The entries in the table are the band gap, mean nearest-neighbour distance and lattice parameter b of 13 crystals of space group Cmm2 that contain selenium, computed with PBEsol in VASP 6.6.1. The column with the mean atomic mass is taken from the formula of each crystal rather than computed.

```
crystal       band gap (eV)  mean nearest-neighbour distance (Å)  mean atomic mass (u)  b (Å)
Mg3Zn3Cd2Se8           1.42                                 2.51                 70.35   8.27
TaCu3Te2Se2            1.10                                 2.47                 98.09   8.24
Ti2VWSe8               0.00                                 2.45                 80.19   8.67
SiGeSn2Se8             0.00                                 2.52                 80.83   8.81
TaAg3Te2Se2            1.27                                 2.57                114.71   9.04
Ti2TaVSe8              0.00                                 2.46                 79.95   8.72
TiVW2Se8               0.00                                 2.44                 91.52   8.68
Zn3SnSe2S2             0.29                                 2.40                 67.11   9.10
Mg2ZnCdSe2S2           1.82                                 2.43                 56.06   8.19
Tl8Te3SeS4             0.00                                 2.82                139.07  11.45
In8Te3SeS4             0.00                                 2.76                 94.29  11.42
FeCu3Se2S2             0.00                                 2.26                 58.57   7.73
Hf2TiNbSe8             0.00                                 2.52                 94.13   8.95
```

The largest lattice parameter b in the table belongs to Tl8Te3SeS4 (11.45 Å), the smallest to FeCu3Se2S2 (7.73 Å). There is a general tendency in the table for the lattice parameter b to be larger when the mean nearest-neighbour distance is larger. Mg3Zn3Cd2Se8 and Zn3SnSe2S2 show that the rule can fail. The mean nearest-neighbour distance is larger for Mg3Zn3Cd2Se8 (2.51 Å) than for Zn3SnSe2S2 (2.40 Å), whereas the lattice parameter b is smaller for Mg3Zn3Cd2Se8 (8.27 Å) than for Zn3SnSe2S2 (9.10 Å). One more exception involves TaCu3Te2Se2 and TiVW2Se8. If we compare the two, the mean nearest-neighbour distance of TaCu3Te2Se2 is larger, 2.47 Å against 2.44 Å. Its lattice parameter b, however, is smaller: 8.24 Å for TaCu3Te2Se2 and 8.68 Å for TiVW2Se8.